For this exercise we calculated the surface energy and mean nearest-neighbour distance of 9 films with (11-20) faces that contain nitrogen with PET-MAD-S 1.6, using UPET 0.3.1, and collected the results in the table.

\begin{tabular}{lrrrr}
\hline
crystal & crystal structure & film & surface energy (J/m²) & mean nearest-neighbour distance (Å) \\
\hline
Sr2NF(11-20) & R-3m & 7.6 Å & 1.0 & 2.429 \\
Y2ScInN4(11-20) & R3m & 8.4 Å & 2.3 & 2.216 \\
Nb2CN(11-20) & P-3m1 & 10.5 Å & 3.1 & 2.155 \\
HfMoN2(11-20) & P-6m2 & 5.9 Å & 2.5 & 2.092 \\
W2MoN3(11-20) & P-6m2 & 4.3 Å & 2.3 & 2.065 \\
ZrHfTi2N4(11-20) & R-3m & 6.3 Å & 3.0 & 2.046 \\
Ru2N(11-20) & R-3m & 6.9 Å & 1.6 & 1.885 \\
Al2InN3(11-20) & P3m1 & 8.1 Å & 1.7 & 1.885 \\
GaAlN2(11-20) & P3m1 & 9.5 Å & 2.2 & 1.860 \\
\hline
\end{tabular}

No crystal in the table exceeds Nb2CN(11-20) in surface energy (3.1 J/m²), and none falls below Sr2NF(11-20) (1.0 J/m²). For these crystals, the mean nearest-neighbour distance and the surface energy appear to vary independently of each other.